Each row of the table below is one of 8 gold-doped crystals. The columns give the distance to the site's neighbours and density of states near the Fermi level, which we calculated with PBEsol in the unnamed plane-wave code.

| crystal | crystal structure | defect | mean distance to neighbours (Å) | DOS within 0.4 eV of the Fermi level (states/eV per atom) |
|---|---|---|---|---|
| Pd2Si | Pnma | Au-doped, cell of 24 atoms | 2.49 | 0.2 |
| NiSi | Pmmn | Au-doped, cell of 32 atoms | 2.58 | 0.3 |
| AlIr | CsCl type | Au-doped, cell of 32 atoms | 2.63 | 0.4 |
| Al3NiCuPt | R3m | Au-doped, cell of 24 atoms | 2.78 | 0.5 |
| Ni2Ge | P6_3/mmc | Au-doped, cell of 36 atoms | 2.67 | 0.6 |
| Ta2Si | I4/mcm | Au-doped, cell of 24 atoms | 2.67 | 0.6 |
| InNi3 | Cu3Au type | Au-doped, cell of 32 atoms | 2.69 | 1.1 |
| V3Pd | Pm-3n | Au-doped, cell of 32 atoms | 2.68 | 1.3 |

The highest density of states near the Fermi level in the table belonged to Au-doped V3Pd, with 1.3 states/eV per atom, and the lowest to Au-doped Pd2Si, with 0.2 states/eV per atom. Next we compared the density of states near the Fermi level with the distance to the site's neighbours. Crystals with a higher density of states near the Fermi level mostly had a larger distance to the site's neighbours as well, though not in every case. The trend breaks for Au-doped V3Pd and Au-doped Al3NiCuPt. Although the density of states near the Fermi level of Au-doped V3Pd is higher (1.3 states/eV per atom, compared with 0.5 states/eV per atom for Au-doped Al3NiCuPt), the distance to the site's neighbours of Au-doped V3Pd is smaller (2.68 Å, compared with 2.78 Å). The mean density of states near the Fermi level was 0.4 states/eV per atom for the 3 crystals that contain silicon and 0.8 states/eV per atom for all the others.